# Reading a table of films that contain molybdenum: surface energy and mean nearest-neighbour distance

The surface energy and mean nearest-neighbour distance of 7 films that contain molybdenum appear in the table that follows. They come from calculations with EAM, carried out in LAMMPS.

| crystal | crystal structure | film | surface energy (J/m²) | mean nearest-neighbour distance (Å) |
|---|---|---|---|---|
| WMo(100) | Cmmm | 11.1 Å | 2.8 | 2.7260 |
| W3Mo(010) | Cmmm | 4.4 Å | 2.5 | 2.6966 |
| WMo6(11-20) | R-3 | 11.7 Å | 2.4 | 2.6923 |
| TiMo5(100) | P2/m | 8.2 Å | 2.6 | 2.6646 |
| WMo3(110) | Cmme | 3.9 Å | 2.7 | 2.6193 |
| W2Mo(10-10) | P-3m1 | 3.8 Å | 3.0 | 2.6167 |
| TiFe2Mo(110) | P4/mmm | 8.3 Å | 2.0 | 2.5786 |

In this table there is no clear relation between the surface energy and the mean nearest-neighbour distance. At one end of the range of mean nearest-neighbour distances stands WMo(100), with 2.7260 Å. At the other end is TiFe2Mo(110), with 2.5786 Å.